Results for crystals of space group P4/mmm: elastic constant C33, longitudinal speed of sound and volume per atom

Listed here are the elastic constant C33, longitudinal speed of sound and volume per atom of 13 crystals of space group P4/mmm. Each value was computed with PET-MAD-S 1.6 in UPET 0.3.1.

```
crystal     C33 (GPa)  longitudinal speed of sound (km/s)  volume per atom (Å³)
La2MgCdAg4       68.5                               2.910                23.318
NaAgCl2          71.0                               3.846                21.811
HgPbTe2          75.9                               2.771                31.990
Ti3Cu2W         150.1                               4.664                14.849
InPt6Sb         228.4                               3.719                16.425
In2CN           251.1                               5.762                13.120
TaAl6W          313.5                               5.976                15.206
NbPtRu2         369.7                               5.691                14.767
ZrSiN2          382.0                               7.809                11.258
SnPbB12         388.3                               7.142                10.358
RhW             412.4                               5.190                14.636
HfNbN2          527.5                               5.665                11.219
ZrTaCN          632.4                               6.356                11.681
```

The longitudinal speed of sound is highest for ZrSiN2 (7.809 km/s) and lowest for HgPbTe2 (2.771 km/s). In general, the higher the longitudinal speed of sound, the smaller the volume per atom. One exception is TaAl6W against RhW. TaAl6W has the higher longitudinal speed of sound (5.976 km/s against 5.190 km/s), but its volume per atom is larger: 15.206 Å³ against 14.636 Å³.